**Worked example: effective hole mass and minimum direct gap of crystals that contain selenium**

For this exercise we calculated the effective hole mass and minimum direct gap of 8 crystals that contain selenium with LDA, using GPAW, and collected the results in the table. Keep in mind that the geometries come from a rev-vdW-DF2 relaxation carried out beforehand. Unlike the other values, the mean atomic mass needs no calculation beyond the formula.

```
crystal    structure  hole mass (mₑ)  minimum direct gap (eV)  mean atomic mass (u)
MoTeSe         P-3m1            1.17                     1.19                 100.8
W4Se7S          P3m1            1.09                     1.04                 110.0
Mo2SeS3       P2_1/m            0.87                     1.29                  61.2
CdPbSe2         P3m1            0.71                     0.94                 119.4
ZnPbSe2         P3m1            0.51                     0.70                 107.6
Ge3PbSe3S         Pm            0.39                     0.75                  86.8
ZnPbSeS        P-6m2            1.17                     0.93                  95.9
Ge2SeS          Amm2            0.11                     0.69                  64.1
```

The minimum direct gap ranges from 0.69 eV for Ge2SeS to 1.29 eV for Mo2SeS3. Crystals with a larger minimum direct gap mostly have a larger effective hole mass as well, although this is a tendency rather than a strict rule. A counterexample is found in Mo2SeS3 and ZnPbSeS: 1.29 eV against 0.93 eV in minimum direct gap, so Mo2SeS3 has the larger minimum direct gap, but 0.87 mₑ against 1.17 mₑ in effective hole mass, so its effective hole mass is smaller. Averaged over the 4 crystals that contain lead, the minimum direct gap is 0.83 eV. For the remaining crystals the average is 1.05 eV. CdPbSe2 (0.94 eV) and ZnPbSeS (0.93 eV) are close in minimum direct gap, yet they stand well apart in effective hole mass, at 0.71 mₑ and 1.17 mₑ.